Computed minimum direct gap, electron affinity and ionisation energy in a set of sheets that contain cadmium

The table below lists minimum direct gap, electron affinity and ionisation energy for 7 sheets that contain cadmium, calculated with LDA in Quantum ESPRESSO. The crystal structures had been relaxed beforehand with a different method, PBE+D3(BJ).

```
crystal                  form  minimum direct gap (eV)  electron affinity (eV)  ionisation energy (eV)
CdF2      parallel, F over Cd                    3.261                   5.822                     9.0
CdCl2                3 layers                    3.357                   4.762                     8.1
HfCdCl6          single layer                    3.567                   4.615                     8.1
CdI2                 2 layers                    2.306                   4.333                     6.4
CdPbI4               2 layers                    2.346                   4.316                     6.3
CdPb3O4              2 layers                    1.539                   2.990                     4.3
CaCdH4O4             3 layers                    2.645                   2.230                     4.8
```

The highest ionisation energy in the table is that of CdF2, at 9.0 eV, and the lowest is that of CdPb3O4, at 4.3 eV. In general, the electron affinity is larger where the ionisation energy is higher. Compared with CdPb3O4, CaCdH4O4 has a higher ionisation energy, 4.8 eV against 4.3 eV. Its electron affinity, however, is smaller: 2.230 eV against 2.990 eV.